We calculated the lattice parameters a of 6 crystals of space group I4/mcm that contain silicon. The method was LDA, and the program was VASP. The results fill the table below. Unlike the other values, the mean atomic mass is fixed by the formula alone.

```
crystal  a (Å)  mean atomic mass (u)
Ta2Si    6.105                129.99
Hf2Si    6.452                128.35
Ta5Si3   6.477                123.63
Zr2Si    6.509                 70.18
V4MoSi3  9.286                 48.00
NbV4Si3  9.394                 47.62
```

The lattice parameter a ranges from 6.105 Å for Ta2Si up to 9.394 Å for NbV4Si3. Sort the crystals by mean atomic mass, and you get the exact reverse of the order by lattice parameter a.